I ran r2SCAN calculations in VASP 6.6.1 for 11 point defects in crystals that contain indium. The table gives their distance to the site's neighbours and maximum gap near the Fermi level.

```
crystal,crystal structure,defect,mean distance to neighbours (Å),max. gap near the Fermi level (eV)
InCu7O4,C2/m,"Zn-doped, cell of 24 atoms",1.94,0.472
InAlN2,Pmn2_1,12.5% O,2.08,0.790
GaInAsP,R3m,"Si-doped, cell of 32 atoms",2.40,0.544
InAgS2,I-42d,"Mg-doped, cell of 32 atoms",2.48,0.828
Al2In2AsP3,Pm,"Si-doped, cell of 32 atoms",2.48,1.007
YScInN3,C2/m,25% Cd,2.48,1.660
InS,–,"25% P, sheet",2.50,0.801
Al3In2AsP4,R3m,"Sn-doped, cell of 40 atoms",2.53,1.513
AlIn3As4,P-43m,"Ge-doped, cell of 32 atoms",2.57,0.598
InAs,zinc blende,25% Mg,2.60,0.670
AlIn2As3,Imm2,"Cd-doped, cell of 30 atoms",2.63,0.704
```

The largest maximum gap near the Fermi level belongs to YScInN3 with 25% Cd, with 1.660 eV. The smallest belongs to Zn-doped InCu7O4, with 0.472 eV. In this set, the maximum gap near the Fermi level doesn't follow the distance to the site's neighbours in any clear direction. YScInN3 with 25% Cd has a distance to the site's neighbours of 2.48 Å and InS with 25% P one of 2.50 Å, nearly the same. The maximum gap near the Fermi level is 1.660 eV for YScInN3 with 25% Cd but 0.801 eV for InS with 25% P.